The distance to the site's neighbours and change in volume per atom of 9 point defects in crystals that contain phosphorus were calculated with r2SCAN in VASP and are listed below.

```
crystal    crystal structure                      defect  mean distance to neighbours (Å)  change in volume (%)
Ga2AsP                 P-4m2                       25% N                           2.1098                −5.975
NbP2                    C2/m   V-doped, cell of 36 atoms                           2.5277                −1.191
TaNbAsP                   Pc                     12.5% O                           2.4774                −2.059
CaCuP               P6_3/mmc  Cd-doped, cell of 24 atoms                           2.4731                 3.135
AlGa4InP6                 R3  Pb-doped, cell of 24 atoms                           2.6725                 3.852
MoP2                  Cmc2_1                      25% Ag                           2.7294                 6.034
GaIn2AsP2               P3m1                      25% Te                           2.7823                 9.025
Ga2In3P5               I-4m2                      20% Te                           2.8211                10.355
Ta4As3P                   C2                      25% Ge                           2.6324                 0.672
```

In most cases, the crystal with the larger distance to the site's neighbours also has the larger change in volume per atom. An exception: the distance to the site's neighbours of V-doped NbP2 is larger than that of Cd-doped CaCuP (2.5277 Å against 2.4731 Å), but its change in volume per atom is smaller (−1.191 % against 3.135 %). For the 3 crystals that contain indium, the change in volume per atom averages 7.744 %. For the remaining crystals it averages 0.103 %.